Using VASP at the HSE06 level, we calculated the Fermi velocity and density of states near the Fermi level of 11 crystals with the rock-salt structure. The results are tabulated below. The crystal structures were relaxed beforehand with r2SCAN. The calculations do not produce the mean atomic mass, which is determined by the formula of each crystal.

| crystal | mean Fermi velocity (×10⁵ m/s) | mean atomic mass (u) | DOS within 0.2 eV of the Fermi level (states/eV per atom) |
|---|---|---|---|
| HgO | 3.3 | 108.29 | 0.3 |
| MoP | 5.6 | 63.46 | 0.9 |
| HgSe | 6.6 | 139.78 | 0.4 |
| AlP | 7.2 | 28.98 | 0.2 |
| NbS | 8.1 | 62.48 | 0.8 |
| AlAs | 8.7 | 50.95 | 0.3 |
| TiN | 9.4 | 30.94 | 0.3 |
| GaAs | 10.4 | 72.32 | 0.5 |
| InTe | 10.5 | 121.21 | 0.4 |
| ZrN | 12.1 | 52.62 | 0.3 |
| PtS | 13.6 | 113.57 | 0.4 |

The highest Fermi velocity in the table belongs to PtS, at 13.6 ×10⁵ m/s, and the lowest to HgO, at 3.3 ×10⁵ m/s. Within this set, knowing the Fermi velocity of a crystal says little about its density of states near the Fermi level.